This entry gives quasiparticle mass enhancement, Sommerfeld coefficient and maximum lasting d-shell moment for 20 crystals of two elements. The values come from PBEsol+DMFT calculations in w2dynamics 1.1.5 on the bands of Quantum ESPRESSO 7.5. Structures were relaxed with r2SCAN before these calculations. DMFT describes the paramagnet at 600 K.

| crystal | structure | mass enhancement | Sommerfeld coefficient γ (mJ/(K²·mol of atoms)) | max. lasting moment of a d shell (μB) |
|---|---|---|---|---|
| TaPd3 | P6_3/mmc | 1.0 | 1.26 | 0.01 |
| Nb2N | P-31m | 1.1 | 1.01 | 0.02 |
| RuSi2 | P4/mmm | 1.1 | 0.65 | 0.05 |
| In3Rh2 | P-3m1 | 1.1 | 1.66 | 0.05 |
| RuS2 | rutile | 1.1 | 1.01 | 0.06 |
| IrRu | R-3m | 1.1 | 2.44 | 0.12 |
| Nb4Cu3 | P6/mmm | 1.1 | 2.80 | 0.13 |
| MoAs | Pnma | 1.1 | 1.47 | 0.15 |
| PtRh3 | Cu3Au type | 1.2 | 4.23 | 0.16 |
| V4N5 | I4/m | 1.3 | 1.35 | 0.17 |
| GaNi3 | Cu3Au type | 1.7 | 5.87 | 0.17 |
| CoSn | P6/mmm | 1.4 | 1.74 | 0.20 |
| TiPt | Pmma | 1.2 | 2.88 | 0.22 |
| RuPb2 | P4/mmm | 1.2 | 4.11 | 0.23 |
| VAl | Cmmm | 1.3 | 2.01 | 0.27 |
| Ti2Al | P6_3/mmc | 1.3 | 3.25 | 0.30 |
| VIr | P4/mmm | 1.3 | 3.30 | 0.32 |
| Ni7W | Fm-3m | 1.9 | 2.87 | 0.47 |
| NiPt3 | Cu3Au type | 1.7 | 6.48 | 0.48 |
| CoNi3 | I4/mmm | 2.9 | 27.60 | 1.38 |

Maximum lasting d-shell moment ranges from 0.01 μB for TaPd3 to 1.38 μB for CoNi3. A larger quasiparticle mass enhancement mostly goes with a larger maximum lasting d-shell moment in this table. GaNi3 goes against this: its quasiparticle mass enhancement is larger than that of VAl (1.7 against 1.3), yet its maximum lasting d-shell moment is smaller (0.17 μB against 0.27 μB). The mean maximum lasting d-shell moment is 0.62 μB over the 4 crystals that contain nickel. Over the others it is 0.15 μB.